## Survey of volume per atom, maximum zone-centre phonon frequency without LO shift and minimum optical phonon frequency across crystals of space group P4/mmm that contain gold

Listed below are the volume per atom, maximum zone-centre phonon frequency without LO shift and minimum optical phonon frequency of 7 crystals of space group P4/mmm that contain gold, as obtained from calculations at the MACE-MPA-0 level with MACE 0.3.16.

| crystal | volume per atom (Å³) | max. phonon at Γ, no LO shift (cm⁻¹) | min. optical phonon at Γ (cm⁻¹) |
|---|---|---|---|
| Ca2AlAuO4 | 13.045 | 686.95 | −181.7 |
| Ca2GaAuO4 | 13.530 | 604.70 | −141.4 |
| Ca2InAuO4 | 14.485 | 528.63 | −132.2 |
| V2CoAu | 14.004 | 249.30 | 98.3 |
| Zn2AgAu | 16.080 | 154.26 | 54.1 |
| GaAuBi2 | 25.158 | 86.62 | 12.0 |
| InAu | 21.129 | 83.11 | 49.8 |

An inverse relation between maximum zone-centre phonon frequency without LO shift and volume per atom is apparent. Crystals whose maximum zone-centre phonon frequency without LO shift is higher generally have a smaller volume per atom, though not in every case. Ca2InAuO4 and V2CoAu go against this tendency. Ca2InAuO4 has the higher maximum zone-centre phonon frequency without LO shift of the two (528.63 cm⁻¹ against 249.30 cm⁻¹). Yet its volume per atom is larger: 14.485 Å³ against 14.004 Å³. The largest volume per atom in the table belongs to GaAuBi2, with 25.158 Å³. At the other end of the range lies Ca2AlAuO4, with 13.045 Å³. A negative frequency in the phonon table should be read as an imaginary frequency. It signifies that the structure is unstable in this form.